We calculated the band gaps of 9 crystals of space group P6_3mc with r2SCAN. The runs were done in VASP. The table below collects the results. Before computing these properties, we relaxed each structure with LDA. The mean atomic mass follows from the composition. It is not an output of the calculations.

| crystal | band gap (eV) | mean atomic mass (u) |
|---|---|---|
| Li2SO | 0.3 | 15.48 |
| SiC | 2.6 | 20.05 |
| Li2SeO | 0.0 | 27.21 |
| Al2GaN3 | 3.9 | 27.62 |
| MgS | 4.3 | 28.18 |
| ZnS | 3.0 | 48.72 |
| NaSnP | 0.9 | 57.56 |
| LiZnSb | 0.8 | 64.69 |
| LuAuGe | 0.0 | 148.19 |

Averaged over the 3 crystals that contain lithium, the band gap is 0.4 eV. The other crystals give a mean of 2.5 eV. In this set, the mean atomic mass does not follow the band gap in any clear way.